# Table: distance to the site's neighbours and substitution energy of phosphorus-doped crystals

This table holds the calculated distance to the site's neighbours and substitution energy of 8 phosphorus-doped crystals. The calculations were done in the unnamed plane-wave code at the r2SCAN+SOC level.

```
crystal    crystal structure                     defect  mean distance to neighbours (Å)  substitution energy (eV)
Mo3Te4                   R-3  P-doped, cell of 28 atoms                             2.43                      0.97
BiVO4                 I4_1/a  P-doped, cell of 24 atoms                             2.54                      0.13
Zr2TaSiC4               P3m1  P-doped, cell of 32 atoms                             1.95                      1.51
YB4                   P4/mbm  P-doped, cell of 40 atoms                             1.89                      3.58
YC2                   I4/mmm  P-doped, cell of 24 atoms                             1.70                      0.70
PaSO            half-Heusler  P-doped, cell of 24 atoms                             2.64                      1.43
BaCu6As2              P4/mmm  P-doped, cell of 36 atoms                             2.34                     -0.17
Cu2S                    Cmcm  P-doped, cell of 24 atoms                             2.22                      0.74
```

For these crystals, the distance to the site's neighbours and the substitution energy appear to be unrelated. The highest substitution energy in the table belongs to P-doped YB4, with 3.58 eV, and the lowest to P-doped BaCu6As2, with -0.17 eV.

These are neutral defects. Their energies are calculated for atoms exchanged with the pure elements.